Here 11 films that contain carbon are compared by their surface energy and mean nearest-neighbour distance, each value calculated with PET-MAD-S 1.6+D3(BJ) as implemented in UPET.

```
crystal          crystal structure    film  surface energy (J/m²)  mean nearest-neighbour distance (Å)
TiSiC2(11-20)                  R3m   4.8 Å                  2.423                               1.8629
Al4C3(11-20)                  R-3m   5.0 Å                  2.314                               1.9329
HfSiC2(11-20)                 P3m1   6.6 Å                  1.971                               1.9310
MgAl2C2(10-11)               P-3m1  10.5 Å                  1.842                               2.0704
Si2CN4(100)                   Aea2  13.8 Å                  1.504                               1.4789
BaMgC2O6(11-20)               R-3m  10.2 Å                  1.049                               1.4933
In2CS(11-20)                  P3m1   7.6 Å                  0.988                               2.2377
CaC2(010)                     C2/c   4.1 Å                  0.974                               1.6401
Sc2SeC(11-20)                 P3m1   5.7 Å                  0.958                               2.1908
Al2CS(11-20)                   R3m   3.4 Å                  0.908                               1.9979
Na2PdC2(11-20)               P-3m1   6.7 Å                  0.637                               1.8930
```

If the crystals are sorted by mean nearest-neighbour distance, the surface energy column does not follow in any clear way. For TiSiC2(11-20) the mean nearest-neighbour distance is 1.8629 Å, for Na2PdC2(11-20) it is 1.8930 Å, nearly equal. Their surface energy, however, is 2.423 J/m² and 0.637 J/m² respectively.